Calculated band gaps for crystals of three elements

Logged here are 10 crystals of three elements with their band gaps, computed at the G0W0@HSE06 level using VASP 6.6.1. These runs used structures relaxed previously with HSE06. The mean atomic mass given in the table is simply taken from the formula of each crystal.

| crystal | structure | mean atomic mass (u) | band gap (eV) |
|---|---|---|---|
| AlInAs2 | P3m1 | 73 | 1.671 |
| LaNbS4 | C2/c | 60 | 1.336 |
| K2PtCl6 | Fm-3m | 54 | 4.924 |
| W3MoO12 | I4mm | 52 | 1.442 |
| Sc2InN3 | C2/c | 41 | 2.615 |
| KNbO3 | cubic perovskite | 36 | 2.976 |
| HfSi5N8 | I-4 | 31 | 5.166 |
| Li2SnF6 | P321 | 27 | 10.777 |
| Sc2AlN3 | C2/c | 26 | 1.771 |
| SiC2N4 | Pn-3m | 15 | 6.554 |

Where the mean atomic mass is higher, the band gap is mostly smaller, though not in every case. It does not hold for K2PtCl6 against Sc2AlN3: mean atomic mass 54 u against 26 u, but band gap 4.924 eV against 1.771 eV, so the band gap of K2PtCl6 is larger. Band gap runs from 1.336 eV for LaNbS4 up to 10.777 eV for Li2SnF6.